Calculated with LDA in CP2K, the mean nearest-neighbour distance, work function and surface energy of 9 films with (110) faces are collected in the table below.

```
crystal       crystal structure    film  mean nearest-neighbour distance (Å)  work function (eV)  surface energy (J/m²)
Cd2SeS(110)              P4/mmm   8.3 Å                                2.687                5.27                  0.454
Al2NiCu(110)             P4/mmm   4.1 Å                                2.428                4.85                  1.636
AlSb(110)                  Cmcm  12.5 Å                                2.710                4.83                  0.526
Sn(110)                I4_1/amd   4.1 Å                                2.861                4.71                  0.625
Si2Sn(110)             I4_1/amd   7.0 Å                                2.460                4.48                  1.131
SnSe(110)             rock salt   6.3 Å                                2.870                4.33                  0.640
ZrSiGe(110)                F222   8.9 Å                                2.579                4.16                  2.174
MgIn(110)                P4/mmm   6.9 Å                                3.131                4.08                  0.704
ZrN(110)              rock salt  11.4 Å                                2.194                3.17                  3.132
```

Of all entries, ZrN(110) has the highest surface energy, at 3.132 J/m², and Cd2SeS(110) the lowest, at 0.454 J/m². Crystals with a higher surface energy mostly have a smaller work function. Not every pair follows this. For Al2NiCu(110), the surface energy is higher than for SnSe(110) (1.636 J/m² against 0.640 J/m²), but the work function is larger (4.85 eV against 4.33 eV).